Calculated work function and density of states near the Fermi level of single layers

Using VASP at the LDA level, we obtain the work function and density of states near the Fermi level of 19 single layers, listed in the table. Before these calculations, we relax the crystal structures with PBE+D3(BJ).

| crystal | work function (eV) | DOS within 0.2 eV of the Fermi level (states/eV per atom) |
|---|---|---|
| CuTe | 4.573 | 0.31 |
| ReMoSe4 | 4.599 | 0.43 |
| WTe2 | 4.627 | 0.18 |
| WSeC | 4.685 | 0.47 |
| MoTe2 | 4.687 | 0.27 |
| Hf4Te6SeS | 5.017 | 0.22 |
| YCl | 5.029 | 1.55 |
| HfTeSe | 5.123 | 0.25 |
| TiBr3 | 5.157 | 0.76 |
| HfTeS | 5.174 | 0.25 |
| In2Te3 | 5.523 | 0.42 |
| TiSe2 | 5.582 | 0.32 |
| TaSbSe4 | 5.647 | 0.28 |
| NbSnS4 | 5.917 | 0.46 |
| YNbSe4 | 5.930 | 0.16 |
| TiSnSe4 | 5.982 | 0.22 |
| TaNbO4 | 7.286 | 0.52 |
| AgF2 | 7.544 | 0.83 |
| CoO2 | 8.025 | 0.80 |

YCl has the highest density of states near the Fermi level in the table (1.55 states/eV per atom), and YNbSe4 has the lowest density of states near the Fermi level (0.16 states/eV per atom). The density of states near the Fermi level does not follow the work function in any clear way across these crystals. Close values of the work function (5.017 eV for Hf4Te6SeS, 5.029 eV for YCl) do not bring close values of the density of states near the Fermi level, which are 0.22 states/eV per atom and 1.55 states/eV per atom. Averaging over the 7 crystals that contain tellurium, we obtain a density of states near the Fermi level of 0.27 states/eV per atom. The remaining crystals average 0.57 states/eV per atom.